**Computed maximum zone-centre phonon frequency without LO shift and density for crystals of space group Cm**

This table gives calculated maximum zone-centre phonon frequency without LO shift and density for 14 crystals of space group Cm. The calculations used PET-OMAD-S and were run in UPET 0.3.1.

```
crystal,"max. phonon at Γ, no LO shift (cm⁻¹)",density (g/cm³)
ZnCd6Te6Se,180.24,5.803
Na4Sb3Br3,194.96,3.843
In6Sb2As3P,293.09,6.743
NbWSi2Ge2,332.71,9.039
Ga5AsP4,369.66,4.416
AlGa2In2P5,418.81,4.132
Ru2MoSi4Ge2,437.80,7.331
TaNb2VS10,496.13,3.809
Sc2AsN,584.03,3.923
Y2AlIn3N6,634.55,6.973
TaNb5N6,658.37,9.663
Zr2HfMoC4,680.10,8.866
Si5SnC2,733.74,3.638
HfSi2Ge2C,804.84,6.164
```

The maximum zone-centre phonon frequency without LO shift and the density of these crystals show no evident connection. At 9.663 g/cm³, TaNb5N6 has the highest density in the table, and Si5SnC2, at 3.638 g/cm³, has the lowest. A mean density of 7.511 g/cm³ is found for the 3 crystals that contain germanium, against 5.619 g/cm³ for all others in the table.

From calculations alone, it cannot be told whether all of these crystals can be made, and a number of them exist only on paper.